Work function and density of states near the Fermi level of films with (101) faces from calculation

We calculated the work function and density of states near the Fermi level of 12 films with (101) faces with PBEsol as implemented in the unnamed plane-wave code, and the table that follows reports the values obtained.

| crystal | crystal structure | film | work function (eV) | DOS within 0.2 eV of the Fermi level (states/eV per atom) |
|---|---|---|---|---|
| Hf3Si2(101) | P4/mbm | 6.4 Å | 3.758 | 0.87 |
| Ti2MoGe2(101) | P4/mbm | 12.3 Å | 4.040 | 0.65 |
| Sc2Sb(101) | P4/nmm | 7.3 Å | 2.623 | 1.31 |
| BaCr2As2(101) | I4/mmm | 11.4 Å | 4.085 | 0.84 |
| NbRh(101) | – | 11 Å, Nb at the surface | 4.353 | 0.73 |
| Ta10Si3Pb2(101) | – | 10 Å, Pb at the surface | 4.066 | 0.75 |
| Nb8Au(101) | I4/mmm | 12.7 Å | 3.734 | 1.04 |
| Zr2Hf13Si10(101) | – | 8 Å, Zr at the surface | 3.726 | 0.82 |
| Ti2Pd(101) | I4/mmm | 8.8 Å | 3.359 | 1.10 |
| CrAl(101) | P4/nmm | 10.6 Å | 3.952 | 0.67 |
| VMo4Si2Ge(101) | I4/mcm | 6.5 Å | 4.380 | 0.82 |
| ScCuSb(101) | – | 7 Å, Cu at the surface | 4.386 | 0.38 |

On the whole, the work function is smaller where the density of states near the Fermi level is higher, even if not every pair of crystals follows this pattern. Not all crystals follow the trend, as VMo4Si2Ge(101) and Ti2MoGe2(101) show. The density of states near the Fermi level is higher for VMo4Si2Ge(101) (0.82 states/eV per atom versus 0.65 states/eV per atom), but the work function of VMo4Si2Ge(101), 4.380 eV, is larger than that of Ti2MoGe2(101), 4.040 eV. At the upper end of the work function values stands ScCuSb(101) with 4.386 eV, and at the lower end stands Sc2Sb(101) with 2.623 eV.